We calculated the volume per atom, band gap and formation energy of 9 crystals that contain zinc with SOGGA, using VASP, and the results are listed below.

```
crystal	structure	volume per atom (Å³)	band gap (eV)	formation energy (eV/atom)
Zr4Ti4ZnAg3	I4mm	18.2	0.00	-0.0790
ZnCuTe2	P3m1	25.6	0.00	-0.1204
ZnCu2GeSe4	I-42m	21.2	0.00	-0.3074
Cu2ZnSnSe4	I-4	22.4	0.00	-0.3381
ZnCuO2	P3m1	11.5	0.00	-0.8776
ZnTe	P6_422	24.7	0.54	-0.2416
Zn2CdSeS2	I-4m2	21.8	1.29	-0.6468
ZnTe	zinc blende	27.6	1.32	-0.3505
ZnTe	wurtzite	27.6	1.35	-0.3450
```

- Taking only the 4 crystals that contain tellurium, the mean volume per atom comes to 26.4 Å³. The rest of the table gives 19.0 Å³.
- On the whole, a larger band gap goes with a larger volume per atom in this table. Expect some exceptions.
- Compare Zn2CdSeS2 with ZnCuTe2: Zn2CdSeS2 has a larger band gap (1.29 eV versus 0.00 eV), and still its volume per atom of 21.8 Å³ is smaller than the 25.6 Å³ of ZnCuTe2.

Whether all of these crystals can be made is not something these calculations answer. Some of them exist only on paper so far.